The table below gives the maximum shift of a host atom, outward shift of the neighbours and defect formation energy of 16 point defects in crystals that contain germanium, all calculated with PBEsol in the unnamed code.

| crystal | crystal structure | defect | max. shift of a host atom (Å) | mean outward shift of neighbours (Å) | defect formation energy (eV) |
|---|---|---|---|---|---|
| Si4GeC | P3m1 | Ge vacancy, cell of 23 atoms | 0.499 | -0.470 | 1.6 |
| CdGeAs2 | I-42d | Cd vacancy, cell of 31 atoms | 0.383 | -0.354 | 1.9 |
| Si9Ge | Cm | Si vacancy (site 9 of 9), cell of 29 atoms | 0.471 | -0.285 | 3.4 |
| Hf4Co7Ge6 | Im-3m | Hf vacancy, cell of 33 atoms | 0.160 | -0.070 | 3.3 |
| GeSnO4 | P2/c | O vacancy (next to 1 Ge and 2 Sn), cell of 23 atoms | 0.235 | -0.037 | 4.1 |
| MgGeN2 | Pna2_1 | N vacancy (site 2 of 2), cell of 31 atoms | 0.098 | -0.032 | 3.2 |
| Mo3Si5Ge | Fmm2 | Mo vacancy (next to 1 Ge and 9 Si), cell of 26 atoms | 0.104 | -0.024 | 3.9 |
| Ni4SiGe | Pmn2_1 | Si-on-Ni antisite (site 4 of 4), cell of 24 atoms | 0.304 | -0.013 | 1.5 |
| W2Si3Ge | Cmmm | Ge-on-Si antisite (next to 1 Ge, 4 Si and 5 W), cell of 24 atoms | 0.026 | 0.022 | 0.7 |
| Cu2HgGeS4 | I-42m | Ge-on-Hg antisite, +1.5% biaxial strain in the (001) plane, cell of 32 atoms | 0.027 | 0.027 | 0.6 |
| Si2Ge3Sn | Cm | Ge-on-Si antisite (site 3 of 4), cell of 36 atoms | 0.048 | 0.043 | 0.0 |
| SiGeO4 | Pmn2_1 | Ge vacancy, cell of 47 atoms | 0.125 | 0.048 | 11.3 |
| Pt8Si5Ge3 | Cm | Ge-on-Pt antisite (site 5 of 6), cell of 32 atoms | 0.260 | 0.056 | 3.0 |
| GePb4C3 | P-4m2 | Pb vacancy (next to 4 C), cell of 31 atoms | 0.104 | 0.080 | 3.9 |
| Ge3Sn3Te5S | P1 | S-on-Sn antisite (next to 2 S and 4 Te), cell of 24 atoms | 0.370 | 0.101 | 1.3 |
| PdPtGe2 | P2_1 | Pt-on-Ge antisite (7-fold site), cell of 32 atoms | 0.569 | 0.131 | 0.2 |

Sorting by outward shift of the neighbours does not sort the maximum shift of a host atom in any recognizable way. The maximum shift of a host atom ranges from 0.026 Å for the Ge-on-Si antisite in W2Si3Ge to 0.569 Å for the Pt-on-Ge antisite in PdPtGe2.

These are neutral defects. The reference for the exchanged atoms is the pure elements.